### A look at bulk modulus and mean nearest-neighbour distance in crystals that contain antimony

For 13 crystals that contain antimony, we calculated the bulk modulus and mean nearest-neighbour distance. The calculations used MACE-MPA-0 and were carried out in MACE 0.3.16.

| crystal | structure | bulk modulus (GPa) | mean nearest-neighbour distance (Å) |
|---|---|---|---|
| Ba3SrSb2 | Immm | 23 | 3.56 |
| SnSb7 | R3m | 33 | 2.92 |
| AlGaIn2Sb4 | P-42m | 46 | 2.74 |
| AlGa2InSb4 | Pm | 48 | 2.70 |
| GaIn4Sb2As3 | Cm | 46 | 2.67 |
| Al2In4Sb3P3 | P3m1 | 54 | 2.59 |
| Mn4CoNiCu2Sb4 | I-42m | 82 | 2.56 |
| Al2Ga4SbAs5 | P3m1 | 65 | 2.50 |
| B6SbAsP4 | C222 | 158 | 2.01 |
| YSbO4 | I4_1/amd | 117 | 1.97 |
| B12SbP | R3m | 186 | 1.81 |
| Cd4B3SbO10 | Cm | 78 | 1.66 |
| B5SbN6 | P3m1 | 289 | 1.63 |

- Crystals with a larger mean nearest-neighbour distance tend to have a lower bulk modulus.
- B6SbAsP4 and Cd4B3SbO10 go against this tendency. B6SbAsP4 has the larger mean nearest-neighbour distance, 2.01 Å against 1.66 Å. Yet its bulk modulus is higher, 158 GPa against 78 GPa.
- The bulk modulus spans a range from 23 GPa for Ba3SrSb2 to 289 GPa for B5SbN6.
- Among the crystals, 4 contain boron. Their mean bulk modulus is 178 GPa, compared with 57 GPa for the others.
- The mean nearest-neighbour distance of Cd4B3SbO10 is 1.66 Å, and that of B5SbN6 is 1.63 Å. These are nearly the same. The bulk modulus, 78 GPa against 289 GPa, is clearly not.